## Point defects in crystals that contain indium and their change in volume per atom, distance to the site's neighbours and substitution energy

The table contains 9 point defects in crystals that contain indium. For each crystal it shows the change in volume per atom, distance to the site's neighbours and substitution energy, calculated with MACE-MPA-0 in MACE.

```json
[
  {"crystal": "In4SbP3", "crystal structure": "P-43m", "defect": "Si-doped, cell of 32 atoms", "change in volume (%)": -1.6, "mean distance to neighbours (Å)": 2.578, "substitution energy (eV)": 0.53},
  {"crystal": "Al2GaIn2N5", "crystal structure": "R3m", "defect": "Mg-doped, cell of 30 atoms", "change in volume (%)": -1.5, "mean distance to neighbours (Å)": 2.064, "substitution energy (eV)": -1.05},
  {"crystal": "InP", "crystal structure": "rock salt", "defect": "N-doped, cell of 32 atoms", "change in volume (%)": -1.2, "mean distance to neighbours (Å)": 2.649, "substitution energy (eV)": 1.17},
  {"crystal": "Ga2In2SbAs3", "crystal structure": "Pm", "defect": "Cd-doped, cell of 32 atoms", "change in volume (%)": -0.2, "mean distance to neighbours (Å)": 2.709, "substitution energy (eV)": 0.18},
  {"crystal": "In2Ni3Se2", "crystal structure": "R-3m", "defect": "Fe-doped, cell of 28 atoms", "change in volume (%)": 0.1, "mean distance to neighbours (Å)": 2.328, "substitution energy (eV)": 0.55},
  {"crystal": "AlInS3", "crystal structure": "R3c", "defect": "Sn-doped, cell of 30 atoms", "change in volume (%)": 0.4, "mean distance to neighbours (Å)": 2.615, "substitution energy (eV)": 0.69},
  {"crystal": "InAlN2", "crystal structure": "P3m1", "defect": "C-doped, cell of 36 atoms", "change in volume (%)": 0.7, "mean distance to neighbours (Å)": 2.067, "substitution energy (eV)": 2.85},
  {"crystal": "La2GaIn", "crystal structure": "P4/mmm", "defect": "Sn-doped, cell of 32 atoms", "change in volume (%)": 0.9, "mean distance to neighbours (Å)": 3.337, "substitution energy (eV)": -0.19},
  {"crystal": "ScInN2", "crystal structure": "P4/mmm", "defect": "S-doped, cell of 32 atoms", "change in volume (%)": 3.1, "mean distance to neighbours (Å)": 2.489, "substitution energy (eV)": 0.57}
]
```

The change in volume per atom does not follow the distance to the site's neighbours in any clear way for these crystals. Two conventions apply to the defect energies: the defects are neutral, and atoms are exchanged with the pure elements.